For 15 crystals that contain platinum, the table gives the density of states near the Fermi level and elastic constant C12 as calculated with PBEsol in VASP.

```
crystal              DOS within 0.2 eV of the Fermi level (states/eV per atom)  C12 (GPa)
Cu2Pt3 (P-3m1)                                                           1.435     226.72
PtSn (CsCl type)                                                         0.519     137.10
PdPtSi (P-62m)                                                           0.180     210.98
CuAgPt2 (P4/mmm)                                                         0.864     203.17
NbPt3 (Cu3Au type)                                                       1.341     228.71
Pt2SeO (P4/mmm)                                                          0.607     204.26
Ga2NiPt (P4/mmm)                                                         0.456     180.83
Al3Pt2 (P-3m1)                                                           0.173     116.17
Ti3Co4Pt (R-3m)                                                          0.724     185.27
GaPt (P2_13)                                                             0.207     154.79
NiPtRu2 (P3m1)                                                           1.295     214.23
HfPtRuSi2 (I-4m2)                                                        0.352     167.06
Al4CoPtRu2 (P4/mmm)                                                      0.423     154.42
PtMo3 (Cu3Au type)                                                       0.832     238.26
Al2CuPt (P4/mmm)                                                         0.250      86.21
```

As a tendency, the density of states near the Fermi level is higher in those crystals whose elastic constant C12 is higher. PdPtSi and PtSn go against this tendency: PdPtSi has the higher elastic constant C12 of the two (210.98 GPa against 137.10 GPa), yet its density of states near the Fermi level, 0.180 states/eV per atom, is lower than that of PtSn, 0.519 states/eV per atom. Taking the 3 crystals that contain aluminium as a group, their mean elastic constant C12 is 118.93 GPa, against 195.95 GPa for all others.